# Crystals that contain aluminium: maximum atomic spin moments

The table lists the maximum atomic spin moments of 9 crystals that contain aluminium, calculated with r2SCAN in VASP. Geometries were taken from a prior relaxation with PBEsol. Unlike the other columns, the mean atomic mass follows directly from each formula.

| crystal | structure | max. spin moment of an atom (μB) | mean atomic mass (u) |
|---|---|---|---|
| Al4CoNiPt2 | I4mm | 1.11 | 77.0 |
| Al8CoPtRh4Ru2 | I4mm | 1.15 | 67.7 |
| Al5Ni2IrRu | Pmm2 | 1.55 | 60.6 |
| Al2Co5 | R-3m | 2.02 | 49.8 |
| ErAl2Ge2 | P-3m1 | 2.48 | 73.3 |
| Ti4Ta2CrAlC4 | P-6m2 | 3.14 | 56.7 |
| Mn2AlAu | Pmmm | 3.56 | 83.5 |
| MnAlNi2 | P4/mmm | 3.61 | 49.8 |
| EuAl2 | cubic Laves | 6.50 | 68.6 |

The mean atomic mass and the maximum atomic spin moment show no clear relation in this table.